We calculated the work function, density of states near the Fermi level and mean nearest-neighbour distance of 14 films that contain indium with PBEsol. The calculations used Quantum ESPRESSO 7.5. The table gives the results.

| crystal | crystal structure | film | work function (eV) | DOS within 0.2 eV of the Fermi level (states/eV per atom) | mean nearest-neighbour distance (Å) |
|---|---|---|---|---|---|
| Al2In3N5(110) | – | 8 Å, Al at the surface | 5.1 | 0.239 | 2.1106 |
| InN(110) | – | 8 Å, In at the surface | 4.5 | 0.234 | 2.2603 |
| In2SbN(11-20) | R3m | 5.8 Å | 4.5 | 0.227 | 2.3028 |
| Cr2In(100) | I4/mmm | 9.0 Å | 4.1 | 0.765 | 2.3628 |
| InNi(10-10) | P6/mmm | 16.5 Å | 4.2 | 0.624 | 2.5637 |
| In2NiCu2Au(11-20) | P3m1 | 6.6 Å | 4.6 | 0.401 | 2.6258 |
| In3Ni2(0001) | P-3m1 | 5.3 Å | 4.3 | 0.623 | 2.6500 |
| Li2InPd(110) | F-43m | 8.9 Å | 4.0 | 0.481 | 2.6609 |
| In2Pt3Sn4(111) | – | 11 Å, In at the surface | 4.2 | 0.448 | 2.7525 |
| InPd(110) | – | 14 Å, In at the surface | 4.6 | 0.416 | 2.7622 |
| InAg(11-20) | WC type | 11.1 Å | 4.1 | 0.381 | 2.8123 |
| LaInPt(10-10) | P-62m | 13.2 Å | 2.9 | 0.778 | 2.8742 |
| Sc2In(10-10) | P6_3/mmc | 13.0 Å | 3.8 | 1.037 | 2.9286 |
| InBi(0001) | – | 8 Å, In at the surface | 3.9 | 0.541 | 2.9385 |

InBi(0001) has the largest mean nearest-neighbour distance, 2.9385 Å. Al2In3N5(110) has the smallest mean nearest-neighbour distance, 2.1106 Å. A trend links the two properties. When the work function is larger, the mean nearest-neighbour distance is usually smaller. An exception is InPd(110). Its work function of 4.6 eV is larger than the 4.1 eV of Cr2In(100). Its mean nearest-neighbour distance of 2.7622 Å is larger than the 2.3628 Å of Cr2In(100).